For 16 crystals of three elements, the table gives the formation energy, maximum zone-centre phonon frequency without LO shift, minimum optical phonon frequency and Young's modulus as calculated with rev-vdW-DF2 in CP2K.

```json
[
  {"crystal": "HfTaC2 (P4/mmm)", "formation energy (eV/atom)": -0.9806, "max. phonon at Γ, no LO shift (cm⁻¹)": 639, "min. optical phonon at Γ (cm⁻¹)": 159.2, "Young's modulus (GPa)": 529.55},
  {"crystal": "ZrTiC2 (P4/mmm)", "formation energy (eV/atom)": -0.8916, "max. phonon at Γ, no LO shift (cm⁻¹)": 639, "min. optical phonon at Γ (cm⁻¹)": 240.2, "Young's modulus (GPa)": 408.89},
  {"crystal": "WSeS (P-6m2)", "formation energy (eV/atom)": -0.7627, "max. phonon at Γ, no LO shift (cm⁻¹)": 420, "min. optical phonon at Γ (cm⁻¹)": 18.5, "Young's modulus (GPa)": 95.20},
  {"crystal": "TaNbS4 (P-6m2)", "formation energy (eV/atom)": -1.2967, "max. phonon at Γ, no LO shift (cm⁻¹)": 399, "min. optical phonon at Γ (cm⁻¹)": 27.7, "Young's modulus (GPa)": 92.77},
  {"crystal": "Al3SbAs2 (Imm2)", "formation energy (eV/atom)": -0.4033, "max. phonon at Γ, no LO shift (cm⁻¹)": 345, "min. optical phonon at Γ (cm⁻¹)": 74.3, "Young's modulus (GPa)": 90.21},
  {"crystal": "PtSnS4 (P2/m)", "formation energy (eV/atom)": -0.5164, "max. phonon at Γ, no LO shift (cm⁻¹)": 329, "min. optical phonon at Γ (cm⁻¹)": 100.2, "Young's modulus (GPa)": 70.93},
  {"crystal": "WMo3Te8 (Imm2)", "formation energy (eV/atom)": -0.1216, "max. phonon at Γ, no LO shift (cm⁻¹)": 278, "min. optical phonon at Γ (cm⁻¹)": 21.7, "Young's modulus (GPa)": 67.03},
  {"crystal": "TaCdSe2 (P-6m2)", "formation energy (eV/atom)": -0.5954, "max. phonon at Γ, no LO shift (cm⁻¹)": 272, "min. optical phonon at Γ (cm⁻¹)": 26.5, "Young's modulus (GPa)": 50.22},
  {"crystal": "W3MoTe8 (Imm2)", "formation energy (eV/atom)": -0.0155, "max. phonon at Γ, no LO shift (cm⁻¹)": 270, "min. optical phonon at Γ (cm⁻¹)": 18.9, "Young's modulus (GPa)": 69.05},
  {"crystal": "TiSnSe4 (C2/m)", "formation energy (eV/atom)": -0.6672, "max. phonon at Γ, no LO shift (cm⁻¹)": 260, "min. optical phonon at Γ (cm⁻¹)": 40.0, "Young's modulus (GPa)": 41.52},
  {"crystal": "Ca3Te2Se (P-6m2)", "formation energy (eV/atom)": -1.7724, "max. phonon at Γ, no LO shift (cm⁻¹)": 258, "min. optical phonon at Γ (cm⁻¹)": 59.1, "Young's modulus (GPa)": 64.94},
  {"crystal": "PtMoSe4 (C2/m)", "formation energy (eV/atom)": -0.2542, "max. phonon at Γ, no LO shift (cm⁻¹)": 236, "min. optical phonon at Γ (cm⁻¹)": -59.8, "Young's modulus (GPa)": 66.45},
  {"crystal": "Bi2TeS2 (R-3m)", "formation energy (eV/atom)": -0.3480, "max. phonon at Γ, no LO shift (cm⁻¹)": 232, "min. optical phonon at Γ (cm⁻¹)": 46.5, "Young's modulus (GPa)": 56.22},
  {"crystal": "Ge2SeS (R-3m)", "formation energy (eV/atom)": -0.3503, "max. phonon at Γ, no LO shift (cm⁻¹)": 191, "min. optical phonon at Γ (cm⁻¹)": -107.6, "Young's modulus (GPa)": 108.50},
  {"crystal": "WSnTe4 (P2/m)", "formation energy (eV/atom)": -0.0138, "max. phonon at Γ, no LO shift (cm⁻¹)": 169, "min. optical phonon at Γ (cm⁻¹)": 36.2, "Young's modulus (GPa)": 48.74},
  {"crystal": "ZnCd3Te4 (P3m1)", "formation energy (eV/atom)": -0.4877, "max. phonon at Γ, no LO shift (cm⁻¹)": 169, "min. optical phonon at Γ (cm⁻¹)": 27.2, "Young's modulus (GPa)": 37.11}
]
```

Crystals with a higher Young's modulus mostly have a higher maximum zone-centre phonon frequency without LO shift as well. Compare Ge2SeS with WMo3Te8: Ge2SeS has the higher Young's modulus, 108.50 GPa against 67.03 GPa, while its maximum zone-centre phonon frequency without LO shift of 191 cm⁻¹ is lower than the 278 cm⁻¹ of WMo3Te8. At the top of the range for Young's modulus stands HfTaC2 with 529.55 GPa. At the bottom stands ZnCd3Te4 with 37.11 GPa. Averaging the Young's modulus gives 224.18 GPa over the 3 crystals that contain tantalum and 94.21 GPa over the others. If a row shows a negative frequency, read it as an imaginary one. It means the structure does not hold in this form.